# Crystals that contain zirconium: calculated formation energy and Young's modulus

We report the formation energy and Young's modulus of 8 crystals that contain zirconium, calculated at the PBEsol level with the unnamed plane-wave code.

| crystal | structure | formation energy (eV/atom) | Young's modulus (GPa) |
|---|---|---|---|
| ZrNiGe | half-Heusler | -0.8466 | 218.3 |
| ZrTiAl4O10 | Amm2 | -3.1202 | 226.6 |
| Zr6GeBi2 | P-62m | -0.5704 | 141.0 |
| Sr3Zr2TiO9 | Cmmm | -3.2963 | 193.4 |
| ZrHfO4 | P2_1/c | -3.4781 | 257.0 |
| ZrIn2F6 | C2/m | -2.7952 | 18.9 |
| ZrGeO4 | C2/m | -2.5229 | 81.3 |
| ZrHfN2 | P4/mmm | -1.9025 | 411.6 |

The highest Young's modulus in the table belongs to ZrHfN2 (411.6 GPa), and the lowest to ZrIn2F6 (18.9 GPa). Comparison of the formation energy with the Young's modulus reveals no consistent trend across these crystals.